# Volume per atom and Young's modulus computed for crystals of three elements

We calculate the volume per atom and Young's modulus of 15 crystals of three elements with MACE-MPA-0 in MACE, and the following table reports the results.

```
crystal            volume per atom (Å³)  Young's modulus (GPa)
CrMoC2 (P-3m1)                     9.48                  503.4
TaNb3P4 (C2)                      15.51                  293.2
TaNb2C3 (Cm)                      11.75                  231.8
MoSiC2 (P6_3mc)                   11.64                  226.3
Ir3SnO8 (Immm)                    11.53                  211.6
TaCo2Mo (Cmmm)                    13.63                  209.6
TiAlCo4 (F-43m)                   12.15                  192.1
Co2NiGe (Heusler)                 11.30                  114.0
InNi3Bi (P-6m2)                   16.85                  103.1
Pt6SiGe2 (P-62m)                  15.38                   92.9
CaZnCu4 (P-6m2)                   15.77                   92.7
Mg2ZnAu3 (R-3m)                   18.75                   73.7
CaSnSe2 (R-3m)                    27.88                   64.7
SiGePb (Cm)                       27.64                   43.2
Cs4TeSe5 (Cm)                     41.86                   14.4
```

- For the volume per atom, Cs4TeSe5 marks the upper end of the table at 41.86 Å³, and CrMoC2 marks the lower end at 9.48 Å³.
- As a rule, though not without exception, the crystals with the larger volume per atom show the lower Young's modulus.
- Compare TaNb3P4 with Co2NiGe. The volume per atom of TaNb3P4 is larger (15.51 Å³ against 11.30 Å³), while its Young's modulus is higher (293.2 GPa against 114.0 GPa).
- For TaNb3P4 the volume per atom is 15.51 Å³, for CaZnCu4 it is 15.77 Å³, almost the same. The Young's modulus, in contrast, differs clearly: 293.2 GPa and 92.7 GPa.
- The 3 crystals that contain carbon have a mean volume per atom of 10.96 Å³, the others one of 19.02 Å³.